**Change in volume per atom and distance to the site's neighbours of point defects in crystals that contain titanium**

This entry covers 12 point defects in crystals that contain titanium. Their change in volume per atom and distance to the site's neighbours were calculated with PET-OMAD-S, using UPET.

```json
[
  {"crystal": "ZrTiSi2", "crystal structure": "P2_1/m", "defect": "6.25% Al", "change in volume (%)": 0.781, "mean distance to neighbours (Å)": 2.68},
  {"crystal": "TiNbAl6", "crystal structure": "C2/m", "defect": "5.56% Zn", "change in volume (%)": -0.326, "mean distance to neighbours (Å)": 2.79},
  {"crystal": "TiS", "crystal structure": "NiAs type", "defect": "4.17% Se", "change in volume (%)": 0.701, "mean distance to neighbours (Å)": 2.52},
  {"crystal": "Ti3AlC2", "crystal structure": "P6_3/mmc", "defect": "5.56% Nb", "change in volume (%)": 0.326, "mean distance to neighbours (Å)": 2.11},
  {"crystal": "ZrTiAs2", "crystal structure": "P-6m2", "defect": "P-doped, cell of 32 atoms", "change in volume (%)": -0.525, "mean distance to neighbours (Å)": 2.69},
  {"crystal": "BaTiO3", "crystal structure": "Amm2", "defect": "Na-doped, +1% biaxial strain in the (001) plane, cell of 30 atoms", "change in volume (%)": -1.135, "mean distance to neighbours (Å)": 2.84},
  {"crystal": "Ti8C5", "crystal structure": "R-3m", "defect": "12.5% Zr", "change in volume (%)": 4.058, "mean distance to neighbours (Å)": 2.25},
  {"crystal": "Hf3TiN4", "crystal structure": "I4/mmm", "defect": "P-doped, cell of 32 atoms", "change in volume (%)": 3.728, "mean distance to neighbours (Å)": 2.40},
  {"crystal": "TiBeCo2", "crystal structure": "Heusler", "defect": "25% W", "change in volume (%)": 1.341, "mean distance to neighbours (Å)": 2.40},
  {"crystal": "TiSi3C4", "crystal structure": "P3m1", "defect": "Sb-doped, cell of 32 atoms", "change in volume (%)": 2.774, "mean distance to neighbours (Å)": 2.08},
  {"crystal": "Ti", "crystal structure": "hcp", "defect": "Mo-doped, +1.6% biaxial strain in the (0001) plane, cell of 36 atoms", "change in volume (%)": -0.148, "mean distance to neighbours (Å)": 2.87},
  {"crystal": "TiNb3C2N2", "crystal structure": "P3m1", "defect": "16.7% Hf", "change in volume (%)": 1.378, "mean distance to neighbours (Å)": 2.29}
]
```

A larger distance to the site's neighbours usually goes with a smaller change in volume per atom here. This is a tendency, not a strict rule. P-doped Hf3TiN4 and Ti3AlC2 with 5.56% Nb do not fit the tendency. The distance to the site's neighbours is 2.40 Å for P-doped Hf3TiN4 and 2.11 Å for Ti3AlC2 with 5.56% Nb. The change in volume per atom is 3.728 % for P-doped Hf3TiN4 and 0.326 % for Ti3AlC2 with 5.56% Nb, so the change in volume per atom of P-doped Hf3TiN4 is larger. The distance to the site's neighbours hardly separates Ti3AlC2 with 5.56% Nb (2.11 Å) from Sb-doped TiSi3C4 (2.08 Å). The change in volume per atom does, with 0.326 % against 2.774 %.